Formation energy, elastic constant C12 and elastic constant C33 in crystals of space group P4/mmm

Calculated with SevenNet-l3i5 in SevenNet: formation energy, elastic constant C12 and elastic constant C33 of 11 crystals of space group P4/mmm.

```
crystal    formation energy (eV/atom)  C12 (GPa)  C33 (GPa)
ZrTiSn2O6                      -2.208        138        282
Co5Pd                          -0.012         33        224
NaNb4O5F                       -2.213         86        196
TiAl5CoMo                      -0.306        159        176
Ti2TaAl3                       -0.365        105        155
YInP2                          -0.774         66        131
Zn4Te2SeS                      -0.268         43         72
Mg4GeSn                        -0.217         33         63
Y6SnPb                         -0.354         42         60
LaMg7                          -0.024         20         35
NaEuTl2                        -0.268         20         34
```

The formation energy ranges from -2.213 eV/atom for NaNb4O5F to -0.012 eV/atom for Co5Pd. Formation energy and elastic constant C12 tend to move in opposite directions. A higher formation energy usually comes with a lower elastic constant C12. The tendency does not always hold. For TiAl5CoMo, the formation energy is higher than for NaNb4O5F (-0.306 eV/atom against -2.213 eV/atom), and still its elastic constant C12 is higher (159 GPa against 86 GPa).